# Table of formation energy and density, crystals that contain titanium

Calculations with revTPSS in VASP 6.6.1 gave formation energy and density for 9 crystals that contain titanium. The results are listed below.

```
crystal,structure,formation energy (eV/atom),density (g/cm³)
TiGe2O6,C2/c,-2.1042,4.1
ZrTiN2,P4/mmm,-1.7591,6.4
HfTiC2,P4/mmm,-1.0145,9.2
HfTiAsC,P3m1,-0.8478,9.0
TiV4Si3,I4/mcm,-0.6523,5.3
Ti2NbVSi4,Pmmm,-0.5501,5.2
TiRuCN,R3m,-0.4407,7.3
Ti3VSi4Ge4,Imm2,-0.4362,5.7
TiCu3,Fm-3m,-0.0594,8.0
```

HfTiC2 has the highest density in the table, 9.2 g/cm³. The lowest density belongs to TiGe2O6, with 4.1 g/cm³. No clear link between the formation energy and the density appears here.